How films that contain tin compare in minimum direct gap, electron affinity and ionisation energy

The minimum direct gap, electron affinity and ionisation energy of 7 films that contain tin fill the table below. None of these numbers is measured. SIESTA computes them all with vdW-DF-cx. The atomic positions and cell shapes are relaxed beforehand with PBEsol.

```
crystal         crystal structure             film  minimum direct gap (eV)  electron affinity (eV)  ionisation energy (eV)
Cs2SnCl6(110)               Fm-3m            7.3 Å                      2.9                    4.22                     7.1
CdSnO3(0001)                  R-3            5.0 Å                      2.0                    4.02                     6.1
Cs2SnBr6(111)               Fm-3m           12.5 Å                      1.5                    4.53                     6.0
SnC(11-20)               wurtzite  3.5 Å, H-capped                      4.2                    1.60                     5.5
SnPb4Se5(100)              I4/mmm            8.6 Å                      0.9                    3.68                     4.5
SnPbSeS(11-20)                R3m            8.4 Å                      1.0                    3.50                     4.4
RbSn3(0001)              P6_3/mmc            5.4 Å                      0.6                    2.68                     3.2
```

Where the ionisation energy is higher, the electron affinity tends to be larger too. With an ionisation energy of 5.5 eV, SnC(11-20) outranks SnPbSeS(11-20) at 4.4 eV. Its electron affinity, however, comes out smaller: 1.60 eV for SnC(11-20) against 3.50 eV for SnPbSeS(11-20). The electron affinity ranges from 1.60 eV for SnC(11-20) up to 4.53 eV for Cs2SnBr6(111).